Lattice parameter a, band gap and formation energy of crystals with the fluorite structure that contain oxygen

The lattice parameter a, band gap and formation energy shown for these 7 crystals with the fluorite structure that contain oxygen are calculated values, obtained with PBEsol in the unnamed plane-wave code. No calculation is behind the mean atomic mass. The formula of each crystal determines it.

```
crystal   a (Å)  mean atomic mass (u)  band gap (eV)  formation energy (eV/atom)
TiO2     4.7774                  26.6           1.09                       −2.88
ZrO2     5.0641                  41.1           3.33                       −3.48
NbO2     4.9452                  41.6           0.00                       −2.41
MoO2     4.8968                  42.6           0.21                       −1.73
RuO2     4.7716                  44.4           0.60                       −0.94
HfO2     5.0438                  70.2           3.69                       −3.49
IrO2     4.8957                  74.7           0.00                       −0.47
```

No other crystal in the table reaches the lattice parameter a of ZrO2, 5.0641 Å, and none falls below that of RuO2, 4.7716 Å. Crystals with a higher formation energy tend to have a smaller lattice parameter a.

MoO2 and TiO2 do not fit the pattern. The formation energy of MoO2, −1.73 eV/atom, is higher than that of TiO2, −2.88 eV/atom, but its lattice parameter a is larger: 4.8968 Å versus 4.7774 Å. No simple trend in lattice parameter a appears down the group: TiO2 4.7774 Å, ZrO2 5.0641 Å, HfO2 5.0438 Å.

As a rule, PBEsol underestimates band gaps compared with measurement.